Phonon-limited resistivity at 300 K and density, calculated with r2SCAN in the unnamed code, for 15 crystals that contain aluminium. Values are below.

```json
[
  {"crystal": "TaAl6W", "structure": "Cmmm", "resistivity from phonons at 300 K (μΩ cm)": 37.7, "density (g/cm³)": 7.2},
  {"crystal": "ZrNb3Al2C2", "structure": "P3m1", "resistivity from phonons at 300 K (μΩ cm)": 30.9, "density (g/cm³)": 6.1},
  {"crystal": "TaAl2W5", "structure": "P-4m2", "resistivity from phonons at 300 K (μΩ cm)": 28.2, "density (g/cm³)": 15.3},
  {"crystal": "Ti4AlSiN2", "structure": "P-6m2", "resistivity from phonons at 300 K (μΩ cm)": 25.7, "density (g/cm³)": 4.5},
  {"crystal": "NbAl", "structure": "I4_1/amd", "resistivity from phonons at 300 K (μΩ cm)": 22.7, "density (g/cm³)": 5.9},
  {"crystal": "AlNi", "structure": "P2_13", "resistivity from phonons at 300 K (μΩ cm)": 21.9, "density (g/cm³)": 5.9},
  {"crystal": "V3Al2WC2", "structure": "P3m1", "resistivity from phonons at 300 K (μΩ cm)": 20.3, "density (g/cm³)": 7.1},
  {"crystal": "TaAlMoC", "structure": "P6_3mc", "resistivity from phonons at 300 K (μΩ cm)": 20.2, "density (g/cm³)": 9.5},
  {"crystal": "TiAl3", "structure": "Pmmm", "resistivity from phonons at 300 K (μΩ cm)": 19.6, "density (g/cm³)": 3.3},
  {"crystal": "Al5W", "structure": "R-3c", "resistivity from phonons at 300 K (μΩ cm)": 19.0, "density (g/cm³)": 5.8},
  {"crystal": "HfTaAl4", "structure": "F-43m", "resistivity from phonons at 300 K (μΩ cm)": 18.5, "density (g/cm³)": 7.9},
  {"crystal": "Nb2Al3Ni", "structure": "P6_3/mmc", "resistivity from phonons at 300 K (μΩ cm)": 17.6, "density (g/cm³)": 6.1},
  {"crystal": "TiAlCuAg", "structure": "P4mm", "resistivity from phonons at 300 K (μΩ cm)": 17.0, "density (g/cm³)": 6.8},
  {"crystal": "Al4Ni3Pt", "structure": "Cmmm", "resistivity from phonons at 300 K (μΩ cm)": 10.0, "density (g/cm³)": 8.0},
  {"crystal": "ScAl3", "structure": "Cu3Au type", "resistivity from phonons at 300 K (μΩ cm)": 6.2, "density (g/cm³)": 3.1}
]
```

- Checked phonon-limited resistivity at 300 K against density. No clear relation in this set.
- The phonon-limited resistivity at 300 K of TaAl6W is the highest here, 37.7 μΩ cm. That of ScAl3 is the lowest, 6.2 μΩ cm.
- Average phonon-limited resistivity at 300 K: 26.3 μΩ cm over the 4 crystals that contain tungsten, 19.1 μΩ cm over all others.